# Crystals of space group P3m1 that contain nitrogen: effective hole mass and effective electron mass

Calculated data: effective hole mass and effective electron mass of 12 crystals of space group P3m1 that contain nitrogen. Method: GLLB-SC. Program: GPAW. Structures were relaxed with PBEsol before these calculations. The mean atomic mass is not a calculated result. It follows from the formula.

| crystal | mean atomic mass (u) | hole mass (mₑ) | electron mass (mₑ) |
|---|---|---|---|
| Ga2InN3 | 49.38 | 0.4 | 0.131 |
| AlGaIn2N4 | 47.80 | 0.5 | 0.137 |
| YGa4InN6 | 47.22 | 0.7 | 0.181 |
| AlGa5N6 | 38.30 | 0.6 | 0.217 |
| ScGaN2 | 35.67 | 2.7 | 0.236 |
| Ga3AlN4 | 36.52 | 0.7 | 0.244 |
| Al3InN4 | 31.47 | 0.9 | 0.309 |
| Al5GaN6 | 24.06 | 0.9 | 0.320 |
| GaB2PN2 | 25.06 | 0.4 | 0.337 |
| Y3Sc2GaN6 | 42.53 | 0.6 | 0.361 |
| YScGaN3 | 40.93 | 0.7 | 0.421 |
| AlBN2 | 16.45 | 0.8 | 0.490 |

There is a tendency here. Crystals with a higher mean atomic mass usually have a smaller effective electron mass. Y3Sc2GaN6 goes against this: its mean atomic mass is higher than that of ScGaN2 (42.53 u against 35.67 u), yet its effective electron mass is larger (0.361 mₑ against 0.236 mₑ). YScGaN3 and Al3InN4 also break the trend. YScGaN3 has the higher mean atomic mass (40.93 u against 31.47 u), but its effective electron mass of 0.421 mₑ is larger than the 0.309 mₑ of Al3InN4.